**Comparison of films that contain tellurium by calculated band gap, electron affinity and ionisation energy**

Listed below are the band gap, electron affinity and ionisation energy of 14 films that contain tellurium, as calculated with HSE06@PBE in GPAW 26.7.0. The calculations were carried out on structures that had already been relaxed with PBEsol.

| crystal | crystal structure | film | band gap (eV) | electron affinity (eV) | ionisation energy (eV) |
|---|---|---|---|---|---|
| Zn3Te2Se(11-20) | P3m1 | 6.3 Å | 2.406 | 3.47 | 5.88 |
| Zn2HgTe3(11-20) | P3m1 | 6.6 Å | 2.117 | 3.44 | 5.56 |
| SrTe(110) | rock salt | 14.0 Å | 2.290 | 2.33 | 4.62 |
| Zn2Cd2TeS3(11-20) | – | 8 Å, Te at the surface | 3.118 | 3.34 | 6.46 |
| Cd3Te2Se(100) | I-4m2 | 9.0 Å | 2.007 | 3.76 | 5.76 |
| Ge3Sn3Te3SeS2(010) | Cm | 12.4 Å | 1.065 | 3.81 | 4.87 |
| PbTe(110) | rock salt | 18.2 Å | 1.086 | 3.82 | 4.91 |
| Zn2CdTe3(100) | I-4m2 | 4.4 Å | 2.861 | 2.88 | 5.74 |
| Zn6Te5Se(100) | C2 | 6.4 Å | 2.314 | 3.52 | 5.83 |
| TlBiTe2(11-20) | R-3m | 9.0 Å | 1.011 | 3.67 | 4.68 |
| MgZnTe2(11-20) | R3m | 11.0 Å | 2.744 | 3.18 | 5.92 |
| Cs2TeI6(111) | Fm-3m | 20.1 Å | 1.888 | 4.15 | 6.04 |
| CdTe(110) | zinc blende | 9.2 Å | 2.170 | 3.50 | 5.67 |
| CaPbTeSe(11-20) | – | 9 Å, Se at the surface | 2.064 | 2.80 | 4.87 |

Across the table, a larger band gap mostly coincides with a smaller electron affinity. Counter to the trend, Zn3Te2Se(11-20) shows an electron affinity of 3.47 eV, which is larger than the 2.80 eV found for CaPbTeSe(11-20), even though Zn3Te2Se(11-20) has the larger band gap (2.406 eV against 2.064 eV). A further exception is given by Zn2Cd2TeS3(11-20) and SrTe(110): Zn2Cd2TeS3(11-20) has the larger band gap (3.118 eV against 2.290 eV), yet its electron affinity of 3.34 eV is larger than that of SrTe(110) (2.33 eV). Values of the band gap range from 1.011 eV for TlBiTe2(11-20) to 3.118 eV for Zn2Cd2TeS3(11-20).